Formation energy and density across a set of crystals of space group P-3m1

The entries of the following table give the formation energy and density of 11 crystals of space group P-3m1, as computed with PBE in GPAW.

```
crystal    formation energy (eV/atom)  density (g/cm³)
FeNi2Pt                         -0.01             12.1
ZnIr2Si2                        -0.41             11.1
Au2PtSnO4                       -0.41             10.4
In2AuSb2                         0.10              8.7
Cr5NiTe6                        -0.05              6.8
Zn3Te2Se                        -0.24              6.6
Al3NiCu2                        -0.35              5.7
Ba2SrO3                         -2.52              5.5
LiAgB2C2                         0.00              5.0
MgB2C2                          -0.01              3.1
K2BaS2                          -1.44              2.8
```

The two ends of the range in formation energy are marked by In2AuSb2, with 0.10 eV/atom, and by Ba2SrO3, with -2.52 eV/atom. Within this set, the density of a crystal gives little indication of its formation energy.